Minimum optical phonon frequency, volume per atom and maximum zone-centre phonon frequency without LO shift of crystals that contain antimony

For 12 crystals that contain antimony, the table reports minimum optical phonon frequency, volume per atom and maximum zone-centre phonon frequency without LO shift as obtained from calculations with MACE-MPA-0. These calculations were carried out in MACE 0.3.16. The mean atomic mass requires no calculation beyond the formula of each crystal.

| crystal | structure | min. optical phonon at Γ (cm⁻¹) | volume per atom (Å³) | max. phonon at Γ, no LO shift (cm⁻¹) | mean atomic mass (u) |
|---|---|---|---|---|---|
| GaInSbP | P222_1 | 48.9 | 28.0 | 300.91 | 84.32 |
| Al4Sb3P | P-43m | 71.8 | 27.2 | 338.74 | 63.02 |
| MgGa2Sb2 | R-3m | 45.4 | 27.1 | 192.13 | 81.45 |
| Cs2Na2Sb2O5 | Cm | 34.8 | 25.7 | 678.38 | 57.76 |
| Al4SbAsP2 | Cm | 75.0 | 23.2 | 402.32 | 45.82 |
| NbPb2SbO6 | Amm2 | −43.7 | 19.8 | 773.53 | 72.51 |
| NbRuSb | half-Heusler | 186.4 | 19.7 | 229.53 | 105.25 |
| Mo3Sb2 | R-3m | 52.2 | 19.2 | 162.03 | 106.27 |
| Mn2NiPdSb2 | R3m | 69.0 | 18.7 | 216.49 | 86.42 |
| Au3Pd3Sb2 | R-3m | 30.1 | 18.7 | 156.93 | 144.21 |
| CoCuSbAs | P3m1 | 84.8 | 16.5 | 227.01 | 79.79 |
| BSbO3 | P2_1/m | −76.9 | 14.6 | 1147.43 | 36.11 |

At 1147.43 cm⁻¹, the maximum zone-centre phonon frequency without LO shift of BSbO3 is the highest in the set. At 156.93 cm⁻¹, that of Au3Pd3Sb2 is the lowest. Crystals with a higher mean atomic mass tend to have a lower maximum zone-centre phonon frequency without LO shift. NbRuSb runs against this tendency when compared with MgGa2Sb2. Its mean atomic mass is higher, with 105.25 u as opposed to 81.45 u. Its maximum zone-centre phonon frequency without LO shift, however, is higher, with 229.53 cm⁻¹ as opposed to 192.13 cm⁻¹. The tendency also fails for GaInSbP and CoCuSbAs. Of the two, GaInSbP has the higher mean atomic mass, at 84.32 u, while CoCuSbAs has 79.79 u. The maximum zone-centre phonon frequency without LO shift of GaInSbP, at 300.91 cm⁻¹, is higher than that of CoCuSbAs, at 227.01 cm⁻¹. Averaged over the 3 crystals that contain oxygen, the maximum zone-centre phonon frequency without LO shift is 866.45 cm⁻¹. For the rest of the table the mean is 247.34 cm⁻¹.

A negative value in the phonon table marks an imaginary frequency. Its presence means that this form of the structure is not stable.